Table of calculated elastic constant C44, volume per atom and elastic constant C12 for crystals of space group P-3m1

For 9 crystals of space group P-3m1, the elastic constant C44, volume per atom and elastic constant C12 were calculated with PET-OMat-S. The calculations were performed with UPET, and the results are collected in the table.

| crystal | C44 (GPa) | volume per atom (Å³) | C12 (GPa) |
|---|---|---|---|
| W5Te8 | 54 | 24.356 | 36 |
| BaCaSi4 | 45 | 23.487 | 43 |
| Cd2SnS3 | 28 | 22.239 | 44 |
| NiAg | 28 | 14.361 | 115 |
| TiAl2Pd3 | 37 | 15.055 | 126 |
| NiIr2Si6 | 39 | 14.902 | 132 |
| NiPd5 | 41 | 14.653 | 133 |
| Ta2Nb | 34 | 18.298 | 163 |
| Ni7IrSi4 | 58 | 11.292 | 221 |

The elastic constants C12 and volumes per atom in the table are broadly anticorrelated: crystals with a higher elastic constant C12 mostly show a smaller volume per atom. Counter to this tendency, the volume per atom of Ta2Nb (18.298 Å³) is larger than that of NiAg (14.361 Å³), even though the elastic constant C12 of Ta2Nb is higher (163 GPa vs 115 GPa).